**Gap between filled and empty levels, defect formation energy and maximum shift of a host atom computed for point defects in crystals that contain titanium**

The table below lists the gap between filled and empty levels, defect formation energy and maximum shift of a host atom of 9 point defects in crystals that contain titanium, calculated with PBEsol in VASP 6.6.1.

```
crystal,crystal structure,defect,gap between filled and empty levels (eV),defect formation energy (eV),max. shift of a host atom (Å)
ZrTiPb2O6,P4mm,"Zr-on-Pb antisite (site 2 of 2), cell of 30 atoms",0.00,-1.797,0.666
HfTiO4,P2_1,"Hf-on-Ti antisite, cell of 24 atoms",2.84,-1.560,0.145
TiCd2SnO6,R3,"H interstitial, cell of 41 atoms",0.00,0.672,0.344
Ti3SnSe8,–,"Se vacancy (next to 3 Ti), sheet, cell of 35 atoms",0.00,0.951,0.474
Hf3TiO8,I-42m,"Ti-on-Hf antisite (8-fold site), cell of 24 atoms",2.39,2.525,0.071
Ba3TiAl2O8,Cm,"O vacancy (site 8 of 8), cell of 27 atoms",0.44,5.811,0.107
Mg4HfTiO8,P222_1,"O vacancy (site 1 of 4), cell of 27 atoms",0.83,6.594,0.121
TiSn3O8,Cmmm,"Sn vacancy (site 2 of 2), cell of 23 atoms",0.00,11.176,0.201
TiSiO4,F-43m,"Si vacancy, cell of 23 atoms",0.00,16.757,0.058
```

Crystals with a larger maximum shift of a host atom tend to have a lower defect formation energy. An exception: the Sn vacancy in TiSn3O8 has a larger maximum shift of a host atom than the Ti-on-Hf antisite in Hf3TiO8 (0.201 Å and 0.071 Å), but the defect formation energy of the Sn vacancy in TiSn3O8, 11.176 eV, is higher than that of the Ti-on-Hf antisite in Hf3TiO8, 2.525 eV. For the 3 entries that contain hafnium, the maximum shift of a host atom averages 0.112 Å. For all other entries it averages 0.308 Å.